### A table of computed maximum shift of a host atom, defect formation energy and outward shift of the neighbours for point defects in crystals that contain magnesium

Using PBEsol in VASP, we computed the maximum shift of a host atom, defect formation energy and outward shift of the neighbours of 13 point defects in crystals that contain magnesium. The table summarizes these results.

| crystal | crystal structure | defect | max. shift of a host atom (Å) | defect formation energy (eV) | mean outward shift of neighbours (Å) |
|---|---|---|---|---|---|
| MgSiP2 | I-42d | P vacancy, cell of 31 atoms | 0.38 | 2.899 | -0.131 |
| Ca2Mg4Bi3As | P3m1 | Bi vacancy (site 3 of 3), cell of 29 atoms | 0.38 | 2.667 | -0.118 |
| MgZnO2 | P3m1 | Zn vacancy, −4.5% biaxial strain in the (0001) plane, cell of 35 atoms | 0.37 | 5.819 | 0.179 |
| MgZnSiO4 | Imma | Si vacancy, cell of 27 atoms | 0.36 | 13.925 | 0.340 |
| MgHgTe2 | R3m | Mg vacancy, cell of 27 atoms | 0.35 | 3.354 | -0.290 |
| Mg3Zn2O5 | C2/m | O vacancy (next to 3 Mg and 3 Zn), cell of 29 atoms | 0.26 | 5.101 | -0.059 |
| MgGa4CdO8 | F-43m | Cd-on-Ga antisite, cell of 28 atoms | 0.24 | 4.135 | 0.185 |
| MgAlInO4 | Imma | Mg vacancy, cell of 27 atoms | 0.23 | 8.544 | 0.149 |
| Mg2Mo3O8 | P6_3mc | O vacancy (next to 2 Mg and 2 Mo), cell of 25 atoms | 0.20 | 5.654 | -0.034 |
| MgCu | P4mm | Cu vacancy (14-fold site), cell of 23 atoms | 0.20 | 0.847 | -0.054 |
| Mg3ZnO4 | Pm-3m | Mg vacancy, cell of 31 atoms | 0.13 | 7.569 | 0.113 |
| MgAl2 | cubic Laves | Al vacancy, cell of 47 atoms | 0.11 | 0.676 | -0.098 |
| Mg3ZnS4 | Cmmm | Zn vacancy, cell of 31 atoms | 0.10 | 3.260 | 0.098 |

We observe a positive trend between the outward shift of the neighbours and the defect formation energy. Exceptions may occur. The trend does not hold for the Cu vacancy in MgCu and the Mg vacancy in MgHgTe2. The Cu vacancy in MgCu has an outward shift of the neighbours of -0.054 Å, which is larger than the -0.290 Å of the Mg vacancy in MgHgTe2. Its defect formation energy of 0.847 eV is still lower than the 3.354 eV of the Mg vacancy in MgHgTe2. Among these crystals, the outward shift of the neighbours is largest for the Si vacancy in MgZnSiO4 (0.340 Å). It is smallest for the Mg vacancy in MgHgTe2 (-0.290 Å). The 7 crystals that contain oxygen have a mean outward shift of the neighbours of 0.125 Å. The remaining crystals average -0.099 Å. Defect energies are for neutral defects. Atoms are exchanged with the pure elements.